For 12 point defects in crystals that contain carbon, the defect formation energy, outward shift of the neighbours and maximum shift of a host atom were computed at the r2SCAN level in the unnamed plane-wave code and are listed here.

| crystal | crystal structure | defect | defect formation energy (eV) | mean outward shift of neighbours (Å) | max. shift of a host atom (Å) |
|---|---|---|---|---|---|
| Na2PtC2 | P-3m1 | C vacancy, cell of 29 atoms | 4.1 | -0.28 | 0.29 |
| Y2CS | R-3m | C-on-S antisite, cell of 28 atoms | 6.7 | -0.14 | 0.14 |
| Zr3HfCN3 | Pmmm | Hf-on-Zr antisite (site 1 of 2), cell of 32 atoms | 0.0 | -0.02 | 0.03 |
| Y8C3N | R-3m | N-on-C antisite, cell of 24 atoms | -2.3 | -0.01 | 0.02 |
| TaNbC2 | R-3m | Nb vacancy, cell of 27 atoms | 3.9 | 0.04 | 0.11 |
| CrMo3C2N2 | P-6m2 | C vacancy, cell of 31 atoms | 1.6 | 0.05 | 0.08 |
| ScNbC2 | R-3m | Sc-on-Nb antisite, cell of 28 atoms | 1.3 | 0.06 | 0.07 |
| Si2GeSnC2 | P3m1 | Sn vacancy, cell of 23 atoms | 4.3 | 0.07 | 0.46 |
| Hf4TiC5 | R-3m | C vacancy (site 2 of 3), cell of 39 atoms | 1.7 | 0.07 | 0.08 |
| ZrHf2C3 | P-3m1 | Zr vacancy, cell of 23 atoms | 9.7 | 0.10 | 0.10 |
| VSiC2 | P3m1 | Si vacancy (site 1 of 2), cell of 31 atoms | 6.2 | 0.24 | 0.24 |
| Si2SnC3 | Cm | Si vacancy (site 1 of 4), cell of 23 atoms | 6.8 | 0.43 | 0.86 |

As a tendency, a larger maximum shift of a host atom went with a higher defect formation energy in this table. The C vacancy in Na2PtC2 and the Zr vacancy in ZrHf2C3 went against the tendency. The maximum shift of a host atom was larger for the C vacancy in Na2PtC2 (0.29 Å) than for the Zr vacancy in ZrHf2C3 (0.10 Å), while the defect formation energy of the C vacancy in Na2PtC2 (4.1 eV) was lower than that of the Zr vacancy in ZrHf2C3 (9.7 eV). Likewise, the Sn vacancy in Si2GeSnC2 had a larger maximum shift of a host atom than the C-on-S antisite in Y2CS, 0.46 Å as opposed to 0.14 Å, while the defect formation energy of the Sn vacancy in Si2GeSnC2 was lower than that of the C-on-S antisite in Y2CS, 4.3 eV as opposed to 6.7 eV.